# Elastic constant C13, mean nearest-neighbour distance and Young's modulus computed for crystals of four elements

For 16 crystals of four elements, the table gives the elastic constant C13, mean nearest-neighbour distance and Young's modulus as calculated in UPET 0.3.1 at the PET-MAD-S 1.6 level.

| crystal | structure | C13 (GPa) | mean nearest-neighbour distance (Å) | Young's modulus (GPa) |
|---|---|---|---|---|
| Zr3HfNb4N8 | P-6m2 | 93.6 | 2.2332 | 426.2 |
| ZrHf2C2N | P3m1 | 129.2 | 2.2920 | 396.7 |
| ZrVCN | P4/mmm | 114.1 | 2.1707 | 376.9 |
| TaNb2Si3C6 | P3m1 | 115.7 | 1.9604 | 289.5 |
| GaB6Sb2As5 | R3m | 41.2 | 2.1128 | 204.0 |
| LiMgAlF6 | P312 | 57.8 | 1.8513 | 146.6 |
| AlGaAg2O4 | P-3m1 | 67.4 | 1.9937 | 144.3 |
| CaMgNF | I-4m2 | 44.6 | 2.2475 | 135.9 |
| Ga3In2As4N | R3m | 35.5 | 2.3443 | 94.1 |
| TlCuSn2P4 | I-4 | 55.2 | 2.3936 | 85.2 |
| KLi2BN2 | I4/mmm | 35.3 | 1.8557 | 82.1 |
| GaInSbN | R3m | 45.3 | 2.1840 | 69.8 |
| La2BrNF2 | P-6m2 | 32.0 | 2.5386 | 63.8 |
| Mg2Zn3HgTe6 | P3m1 | 24.9 | 2.6963 | 44.6 |
| MgZnPbS3 | P3m1 | 49.5 | 2.6555 | 40.6 |
| YAlAg2H8 | I-4 | 43.3 | 1.8246 | 30.4 |

Compared pair by pair, the crystal whose elastic constant C13 is higher usually has the higher Young's modulus too. TlCuSn2P4 and GaB6Sb2As5 go against this tendency. TlCuSn2P4 has the higher elastic constant C13 (55.2 GPa against 41.2 GPa), yet its Young's modulus is lower: 85.2 GPa against 204.0 GPa.